The table lists the work function and density of states near the Fermi level of 6 films with (110) faces that contain silicon, as calculated with PW91 in SIESTA. Prior to these calculations, the structures were relaxed with PBE.

```
crystal	crystal structure	film	work function (eV)	DOS within 0.2 eV of the Fermi level (states/eV per atom)
RuSi(110)	CsCl type	4.2 Å	4.653	0.75
WMoSi3Ge(110)	P4mm	9.2 Å	4.195	0.51
TiMoSi4(110)	F222	8.2 Å	4.108	0.52
HfTiSi2(110)	P2_1/m	9.0 Å	3.094	0.72
HfSi2(110)	Cmcm	7.1 Å	2.982	0.40
LaNiSi(110)	I4_1md	4.4 Å	2.633	0.89
```

In the present data, the density of states near the Fermi level and the work function are not related in any evident way.